# Calculated degree of spin polarisation near the Fermi level and net spin moment per atom for crystals of four elements

I ran r2SCAN calculations in the unnamed code for 7 crystals of four elements, and the table gives their degree of spin polarisation near the Fermi level and net spin moment per atom. Before these calculations, I relaxed the crystal structures with PBEsol.

| crystal | degree of spin polarisation (%) | net moment per atom (μB) |
|---|---|---|
| In2CuSnO6 (P-6m2) | 42 | 0.1 |
| Ta2Cr3CN4 (Amm2) | 50 | 0.2 |
| LaYCo2O6 (P-3m1) | 33 | 0.4 |
| LuFeBC (P4mm) | 42 | 0.5 |
| Cd2Co3Ni3N2 (P-4m2) | 54 | 0.5 |
| FeNi3Pd3Pt (P-4m2) | 59 | 0.8 |
| Fe2Co3Ni2Pt (Pmmm) | 54 | 1.6 |

The degree of spin polarisation near the Fermi level is highest for FeNi3Pd3Pt (59 %) and lowest for LaYCo2O6 (33 %). Crystals with a larger net spin moment per atom mostly have a higher degree of spin polarisation near the Fermi level as well. LaYCo2O6 does not follow this: its net spin moment per atom is larger than that of In2CuSnO6 (0.4 μB against 0.1 μB), yet its degree of spin polarisation near the Fermi level is lower (33 % against 42 %).